For 11 crystals that contain tantalum, the maximum zone-centre phonon frequency without LO shift, shear modulus and minimum optical phonon frequency were calculated with PET-OMat-S in UPET, and the results are collected in the table.

| crystal | max. phonon at Γ, no LO shift (cm⁻¹) | shear modulus (GPa) | min. optical phonon at Γ (cm⁻¹) |
|---|---|---|---|
| TiTaMo (Imma) | 424.60 | 67 | 131 |
| Ta5W3 (Im-3m) | 187.50 | 50 | 114 |
| ZrTi2TaSi8 (C222) | 415.28 | 102 | 107 |
| Ta3Nb2C5 (Immm) | 608.31 | 171 | 86 |
| TaMo2 (P4/mmm) | 249.43 | 84 | 77 |
| Zr2TaCo2Si3 (Cmc2_1) | 428.75 | 101 | 74 |
| Ta8Cr (I4/mmm) | 188.38 | 40 | 70 |
| TaSiC2 (Pm) | 780.12 | 72 | 54 |
| TaInAs (C2) | 224.89 | 44 | 50 |
| Hf2TiTaSi4 (Pmmm) | 363.25 | 46 | -26 |
| TaNb3P4 (C2/m) | 407.71 | 57 | -88 |

Among these crystals, the maximum zone-centre phonon frequency without LO shift is highest for TaSiC2 and lowest for Ta5W3, at 780.12 cm⁻¹ and 187.50 cm⁻¹ respectively. The maximum zone-centre phonon frequency without LO shift generally follows the shear modulus. A higher shear modulus usually comes with a higher maximum zone-centre phonon frequency without LO shift, though not in every case. ZrTi2TaSi8 and TaSiC2 go against this tendency. The shear modulus of ZrTi2TaSi8 is higher (102 GPa against 72 GPa), while its maximum zone-centre phonon frequency without LO shift is lower: 415.28 cm⁻¹ against 780.12 cm⁻¹. The same holds for Ta5W3 and TaInAs: although Ta5W3 has a higher shear modulus, 50 GPa compared with 44 GPa, its maximum zone-centre phonon frequency without LO shift (187.50 cm⁻¹) is lower than that of TaInAs (224.89 cm⁻¹). A negative entry in the phonon table should be read as an imaginary frequency. Such a frequency means that this form of the structure is not stable.